## Calculated formation energy and lattice parameter b for a set of crystals of space group Pna2_1 that contain nitrogen

We report formation energy and lattice parameter b of 7 crystals of space group Pna2_1 that contain nitrogen, all computed with PBEsol using VASP 6.6.1.

| crystal | formation energy (eV/atom) | b (Å) |
|---|---|---|
| ZnSnN2 | -0.088 | 6.719 |
| GaInN2 | -0.315 | 6.729 |
| InAlN2 | -0.764 | 6.636 |
| ZnSiN2 | -0.932 | 6.241 |
| ScGaN2 | -1.154 | 6.804 |
| ScBN2 | -1.294 | 6.435 |
| ScAlN2 | -1.619 | 6.838 |

Extremes of formation energy: ZnSnN2 at -0.088 eV/atom and ScAlN2 at -1.619 eV/atom. Here the lattice parameter b does not follow the formation energy in any evident way. Down the group, the formation energy shows no steady trend: ScBN2 -1.294 eV/atom, ScAlN2 -1.619 eV/atom, ScGaN2 -1.154 eV/atom.